# Volume per atom, band gap, effective electron mass and density in a set of crystals that contain calcium

The table below lists the volume per atom, band gap, effective electron mass and density of 10 crystals that contain calcium, and every value in it was calculated with LDA in Quantum ESPRESSO.

| crystal | structure | volume per atom (Å³) | band gap (eV) | electron mass (mₑ) | density (g/cm³) |
|---|---|---|---|---|---|
| BaCaCl2F2 | P4mm | 18.811 | 4.7 | 0.57 | 4.2 |
| CaMg3O8 | R-3 | 9.813 | 3.2 | 1.58 | 3.4 |
| Sr3CaO8 | R-3 | 14.276 | 3.0 | 1.47 | 4.2 |
| Ca2RuH6 | Fm-3m | 9.682 | 2.4 | 0.64 | 3.6 |
| SrCaTi2O6 | P4/mmm | 11.258 | 1.9 | 0.51 | 4.7 |
| SrCaSn2O6 | P4/mmm | 12.830 | 1.8 | 0.23 | 6.0 |
| Ca2SeS | P4/mmm | 22.925 | 1.8 | 0.37 | 3.5 |
| Ca4Se3O | Pm-3m | 21.979 | 1.8 | 0.36 | 3.9 |
| CaSe | rock salt | 24.272 | 1.7 | 0.35 | 4.1 |
| Ca2PCl | R-3m | 23.336 | 1.1 | 0.41 | 2.6 |

Reading down the column, we find that the band gap is largest for BaCaCl2F2, at 4.7 eV, and smallest for Ca2PCl, at 1.1 eV. The effective electron mass and the band gap generally go up together here: where the effective electron mass is larger, the band gap is usually larger too.

We should not expect the rule to hold for every pair. For Ca2PCl and SrCaSn2O6, the effective electron mass values are 0.41 mₑ and 0.23 mₑ, so Ca2PCl has the larger one, but the band gap values are 1.1 eV and 1.8 eV, and the band gap of Ca2PCl is smaller. The tendency also fails for Sr3CaO8 compared with BaCaCl2F2. Here Sr3CaO8 is the crystal with the larger effective electron mass (1.47 mₑ versus 0.57 mₑ), and still its band gap is smaller, since it comes to 3.0 eV, whereas BaCaCl2F2 has 4.7 eV.